The effective hole mass and band gap of crystals of four elements

Using mBJ in VASP 6.6.1, we calculated the effective hole mass and band gap of 12 crystals of four elements, and the results are collected in the table below. Each structure had first been relaxed with HSE06, a separate method from that used for the calculations themselves. The mean atomic mass is given by the formula of each crystal, not by the calculations.

| crystal | structure | hole mass (mₑ) | mean atomic mass (u) | band gap (eV) |
|---|---|---|---|---|
| YSc2InN4 | P4mm | 0.466 | 43.71 | 1.37 |
| Al2CuAuS4 | I-4 | 1.892 | 55.34 | 1.89 |
| LuScTa2O8 | I-4m2 | 2.012 | 59.15 | 5.03 |
| Be2Cd3Se4S | I-4m2 | 0.509 | 70.32 | 2.16 |
| Ga4InSb4P | I-4 | 0.137 | 91.17 | 0.91 |
| Sc2AlInN4 | P4mm | 0.664 | 35.97 | 1.10 |
| Cd2Sn2AsP3 | C2 | 0.207 | 78.76 | 0.99 |
| InB4Sb4P | I-4 | 0.278 | 67.61 | 1.11 |
| HfGeN2O | Cc | 3.464 | 59.03 | 5.03 |
| MgZnC2N4 | P2/m | 1.160 | 21.22 | 3.64 |
| MgZn3C4N8 | R-3m | 0.808 | 23.78 | 3.62 |
| Zn4CdSe3S2 | R3m | 0.484 | 67.50 | 2.70 |

A mean band gap of 1.12 eV for the 4 crystals that contain indium compares with 3.13 eV for all the others. As a loose trend, the effective hole mass is larger in those crystals whose band gap is larger. The trend is not without exceptions. The band gap of YSc2InN4 is larger than that of Sc2AlInN4, 1.37 eV compared with 1.10 eV, but the effective hole mass of YSc2InN4 is smaller: 0.466 mₑ against 0.664 mₑ.